## Table of mean nearest-neighbour distance and net spin moment per atom for sheets that contain chromium

The data set covers 10 sheets that contain chromium. For each crystal it gives mean nearest-neighbour distance and net spin moment per atom, calculated with PBE using GPAW 26.7.0.

```json
[
  {"crystal": "CrPO4", "mean nearest-neighbour distance (Å)": 1.6430, "net moment per atom (μB)": 0.50},
  {"crystal": "CrSeS", "mean nearest-neighbour distance (Å)": 2.3868, "net moment per atom (μB)": 0.71},
  {"crystal": "CrI2", "mean nearest-neighbour distance (Å)": 2.7470, "net moment per atom (μB)": 1.33},
  {"crystal": "CrPCl", "mean nearest-neighbour distance (Å)": 2.3699, "net moment per atom (μB)": 0.67},
  {"crystal": "CrMoGe2Te6", "mean nearest-neighbour distance (Å)": 2.6222, "net moment per atom (μB)": 0.60},
  {"crystal": "Mn2CrO6", "mean nearest-neighbour distance (Å)": 1.9239, "net moment per atom (μB)": 0.89},
  {"crystal": "Cr2I3Br3", "mean nearest-neighbour distance (Å)": 2.6110, "net moment per atom (μB)": 0.75},
  {"crystal": "CrSiTe3", "mean nearest-neighbour distance (Å)": 2.5392, "net moment per atom (μB)": 0.60},
  {"crystal": "CrSnTe3", "mean nearest-neighbour distance (Å)": 2.7784, "net moment per atom (μB)": 0.60},
  {"crystal": "CrMoSn2Te6", "mean nearest-neighbour distance (Å)": 2.7919, "net moment per atom (μB)": 0.60}
]
```

The mean nearest-neighbour distance ranges from 1.6430 Å for CrPO4 to 2.7919 Å for CrMoSn2Te6. In this table, net spin moment per atom and mean nearest-neighbour distance show no clear relation.